I calculated the density of states near the Fermi level and net spin moment per atom of 9 films that contain manganese with r2SCAN, running the unnamed code, and set out the values in the table below.

| crystal | crystal structure | film | DOS within 0.2 eV of the Fermi level (states/eV per atom) | net moment per atom (μB) |
|---|---|---|---|---|
| Mn4Fe4N(111) | – | 8 Å, Fe at the surface | 0.9 | 2.574 |
| YMnAl(100) | – | 10 Å, Al at the surface | 0.8 | 1.186 |
| MnNi3(311) | Cu3Au type | 6.3 Å | 0.7 | 1.528 |
| Mn4Ni4N(111) | – | 8 Å, Ni at the surface | 0.6 | 1.694 |
| MnRhSb(110) | half-Heusler | 4.2 Å | 0.6 | 1.421 |
| ScMnGa2Ni4(100) | – | 8 Å, Sc at the surface | 0.5 | 0.570 |
| MnAlCo2(110) | Heusler | 6.0 Å | 0.5 | 1.463 |
| MnInCu4(10-10) | P6_3mc | 8.4 Å | 0.4 | 0.690 |
| Mn2ZnO6(10-11) | P-31m | 11.9 Å | 0.3 | 0.444 |

- There is a tendency, though not a strict one, for the density of states near the Fermi level to increase with the net spin moment per atom.
- I note an exception in Mn4Ni4N(111) and YMnAl(100). Although Mn4Ni4N(111) has a larger net spin moment per atom (1.694 μB) than YMnAl(100) (1.186 μB), its density of states near the Fermi level of 0.6 states/eV per atom is lower than the 0.8 states/eV per atom found for YMnAl(100).
- The largest net spin moment per atom in the table belongs to Mn4Fe4N(111) and the smallest to Mn2ZnO6(10-11).